In VASP, we ran PBE calculations on 10 point defects in crystals that contain indium. The table holds the resulting maximum atomic spin moment and maximum gap near the Fermi level.

| crystal | crystal structure | defect | max. spin moment of an atom (μB) | max. gap near the Fermi level (eV) |
|---|---|---|---|---|
| In2S3 | R-3c | Cd-doped, cell of 30 atoms | 0.092 | 0.3 |
| ScAlIn2N4 | P-42m | 12.5% Cd | 0.111 | 1.1 |
| AlInO3 | R32 | 25% Cd | 0.116 | 1.9 |
| GaIn3Se2S2 | Pm | Cd-doped, cell of 32 atoms | 0.128 | 1.3 |
| InHO2 | Pmn2_1 | Zn-doped, cell of 32 atoms | 0.147 | 1.7 |
| GaInS3 | Cm | 16.7% Cd | 0.317 | 0.4 |
| Al3InN4 | P-43m | Al vacancy, cell of 31 atoms | 0.406 | 1.5 |
| Al2GaInN4 | Pm | Ga vacancy, cell of 31 atoms | 0.449 | 1.1 |
| YGa9In2N12 | P1 | Ga vacancy (site 4 of 9), cell of 23 atoms | 0.483 | 0.3 |
| LiInSnO4 | Pmc2_1 | In vacancy, cell of 27 atoms | 0.507 | 1.3 |

In this table, the maximum gap near the Fermi level and the maximum atomic spin moment show no clear relation. The largest maximum atomic spin moment in the table belongs to the In vacancy in LiInSnO4 and the smallest maximum atomic spin moment to Cd-doped In2S3.